**Minimum direct gaps of crystals with the rock-salt structure**

This table brings together 18 crystals with the rock-salt structure and reports their minimum direct gaps, which we compute with HSEsol in VASP. The structures we use had previously been relaxed with a different method, PBEsol. The formula alone determines the mean atomic mass, so this column is not a calculated result.

\begin{tabular}{lrr}
\hline
crystal & mean atomic mass (u) & minimum direct gap (eV) \\
\hline
RbF & 52 & 7.8 \\
MgSe & 52 & 3.5 \\
PbS & 120 & 0.6 \\
SnSe & 99 & 0.2 \\
NaCl & 29 & 6.4 \\
TlCl & 120 & 2.8 \\
KCl & 37 & 6.5 \\
CsCl & 84 & 6.2 \\
MgS & 28 & 4.9 \\
PbSe & 143 & 0.6 \\
BeO & 13 & 10.6 \\
MgO & 20 & 6.4 \\
SrTe & 108 & 3.2 \\
ZnO & 41 & 3.8 \\
CaTe & 84 & 3.4 \\
NaF & 21 & 8.4 \\
NaI & 75 & 4.6 \\
NaH & 12 & 5.7 \\
\hline
\end{tabular}

SnSe has the smallest minimum direct gap of the set and BeO the largest, with 0.2 eV and 10.6 eV. The mean atomic mass and the minimum direct gap mostly move in opposite directions in this table.

RbF and NaH run against this trend: RbF has the higher mean atomic mass (52 u against 12 u), yet its minimum direct gap is larger, 7.8 eV against 5.7 eV. A further exception involves CsCl and ZnO. The mean atomic mass of CsCl is higher than that of ZnO (84 u versus 41 u), but the minimum direct gap of CsCl, at 6.2 eV, is larger than the 3.8 eV of ZnO.